The table below lists the Debye temperature, density and Young's modulus of 16 crystals of space group Cm that contain nitrogen, all of which were calculated with PET-OMAD-S in UPET.

```json
[
  {"crystal": "In4As2PN", "elastic Debye temperature (K)": 256.46, "density (g/cm³)": 5.7, "Young's modulus (GPa)": 73.4},
  {"crystal": "GaIn3AsN3", "elastic Debye temperature (K)": 315.59, "density (g/cm³)": 6.5, "Young's modulus (GPa)": 101.6},
  {"crystal": "CaMgMo2N6", "elastic Debye temperature (K)": 460.32, "density (g/cm³)": 4.1, "Young's modulus (GPa)": 116.4},
  {"crystal": "Al2In3SbN4", "elastic Debye temperature (K)": 376.50, "density (g/cm³)": 6.0, "Young's modulus (GPa)": 127.3},
  {"crystal": "YAl2In3N6", "elastic Debye temperature (K)": 437.93, "density (g/cm³)": 5.7, "Young's modulus (GPa)": 147.9},
  {"crystal": "AlGaIn3N5", "elastic Debye temperature (K)": 453.82, "density (g/cm³)": 6.3, "Young's modulus (GPa)": 173.3},
  {"crystal": "ScGa4InN6", "elastic Debye temperature (K)": 506.54, "density (g/cm³)": 5.8, "Young's modulus (GPa)": 188.8},
  {"crystal": "Mg2Be4PN3", "elastic Debye temperature (K)": 852.82, "density (g/cm³)": 2.8, "Young's modulus (GPa)": 204.2},
  {"crystal": "ScGa5N6", "elastic Debye temperature (K)": 549.64, "density (g/cm³)": 5.6, "Young's modulus (GPa)": 205.9},
  {"crystal": "Al3GaIn2N6", "elastic Debye temperature (K)": 577.49, "density (g/cm³)": 5.3, "Young's modulus (GPa)": 217.7},
  {"crystal": "NaSiGeN3", "elastic Debye temperature (K)": 710.06, "density (g/cm³)": 4.0, "Young's modulus (GPa)": 236.4},
  {"crystal": "Al3Ga3InN7", "elastic Debye temperature (K)": 622.00, "density (g/cm³)": 5.2, "Young's modulus (GPa)": 237.5},
  {"crystal": "LiSiGeN3", "elastic Debye temperature (K)": 752.80, "density (g/cm³)": 4.0, "Young's modulus (GPa)": 240.3},
  {"crystal": "Y2Sc4InN7", "elastic Debye temperature (K)": 673.45, "density (g/cm³)": 5.5, "Young's modulus (GPa)": 300.4},
  {"crystal": "SiGe3Sn2N8", "elastic Debye temperature (K)": 691.42, "density (g/cm³)": 6.6, "Young's modulus (GPa)": 346.9},
  {"crystal": "AlB3N4", "elastic Debye temperature (K)": 1356.74, "density (g/cm³)": 3.4, "Young's modulus (GPa)": 516.1}
]
```

Of all the crystals listed, SiGe3Sn2N8 shows the highest density (6.6 g/cm³) and Mg2Be4PN3 the lowest (2.8 g/cm³). As a rule, though not without exceptions, the crystals with a higher Debye temperature are those with a lower density. An exception to the trend appears when SiGe3Sn2N8 is compared with CaMgMo2N6. The Debye temperature of SiGe3Sn2N8, 691.42 K, is higher than that of CaMgMo2N6, 460.32 K, and still its density is higher, 6.6 g/cm³ against 4.1 g/cm³. The same kind of deviation also occurs for AlGaIn3N5 relative to In4As2PN, where a higher Debye temperature (453.82 K versus 256.46 K) is accompanied by a density that is higher (6.3 g/cm³ versus 5.7 g/cm³).